The table lists the formation energy and maximum zone-centre phonon frequency without LO shift of 12 crystals of space group Cmmm, calculated with PBEsol in SIESTA. The mean atomic mass is not a result of the calculations but follows from the formula.

```
crystal   mean atomic mass (u)  formation energy (eV/atom)  max. phonon at Γ, no LO shift (cm⁻¹)
TaGa                     125.3                     -0.1691                                243.62
AgMo                     101.9                      0.4831                                219.69
LuWO4                     70.5                     -2.7237                                797.13
Na2YTe2F                  68.2                     -1.7017                                332.07
TaSbO5                    54.7                     -1.7487                               1013.22
WSiO4                     46.0                     -2.3468                                895.78
Ti5V3Si8                  38.6                     -0.5257                                418.42
LiInO2                    38.4                     -1.7185                                562.71
TiSi                      38.0                     -0.6251                                369.11
Cr2S3O3                   31.0                     -0.9086                                812.90
MgZnF4                    27.6                     -3.0327                                510.81
SiGeO4                    27.5                     -2.1918                                870.05
```

The maximum zone-centre phonon frequency without LO shift and the formation energy largely move in opposite directions. TaSbO5 breaks the pattern relative to MgZnF4. Its maximum zone-centre phonon frequency without LO shift is higher (1013.22 cm⁻¹ against 510.81 cm⁻¹), and still its formation energy is higher (-1.7487 eV/atom against -3.0327 eV/atom). Likewise, Ti5V3Si8 shows a higher maximum zone-centre phonon frequency without LO shift than Na2YTe2F (418.42 cm⁻¹ versus 332.07 cm⁻¹) and still has a formation energy (-0.5257 eV/atom) that is higher than that of Na2YTe2F (-1.7017 eV/atom).